The volume per atom, density, formation energy and density of states near the Fermi level of crystals that contain lead

This table holds calculated values, not measured ones: the volume per atom, density, formation energy and density of states near the Fermi level of 10 crystals that contain lead, obtained with LDA in GPAW.

| crystal | structure | volume per atom (Å³) | density (g/cm³) | formation energy (eV/atom) | DOS within 0.2 eV of the Fermi level (states/eV per atom) |
|---|---|---|---|---|---|
| TiTaPb2O6 | P4/mmm | 12.34 | 9.95 | -2.529 | 0.3 |
| SrPbO3 | cubic perovskite | 14.56 | 7.82 | -1.940 | 0.1 |
| Pb2SO | R-3m | 20.36 | 9.43 | -0.827 | 0.0 |
| Li2AgPb | F-43m | 17.41 | 7.85 | -0.334 | 0.3 |
| LiPb | CsCl type | 20.81 | 8.54 | -0.333 | 0.3 |
| AgPtPb | Imma | 19.06 | 14.82 | 0.024 | 0.7 |
| SnPbBi2 | R3m | 31.01 | 9.96 | 0.098 | 0.5 |
| SiSn2Pb | P-4m2 | 30.91 | 6.35 | 0.201 | 0.1 |
| GePb2C | Pmn2_1 | 23.37 | 8.87 | 0.950 | 0.1 |
| PbC | R-3m | 20.05 | 9.08 | 1.032 | 0.3 |

A higher formation energy usually goes with a larger volume per atom here. The tendency does not hold for PbC and SnPbBi2. The formation energy of PbC is 1.032 eV/atom and that of SnPbBi2 is 0.098 eV/atom, but the volume per atom of PbC, 20.05 Å³, is smaller than the 31.01 Å³ of SnPbBi2. The same kind of exception occurs with AgPtPb and Pb2SO. Although AgPtPb has a higher formation energy (0.024 eV/atom, versus -0.827 eV/atom for Pb2SO), its volume per atom is smaller, namely 19.06 Å³ versus 20.36 Å³. I find the largest volume per atom for SnPbBi2, 31.01 Å³, and the smallest for TiTaPb2O6, 12.34 Å³.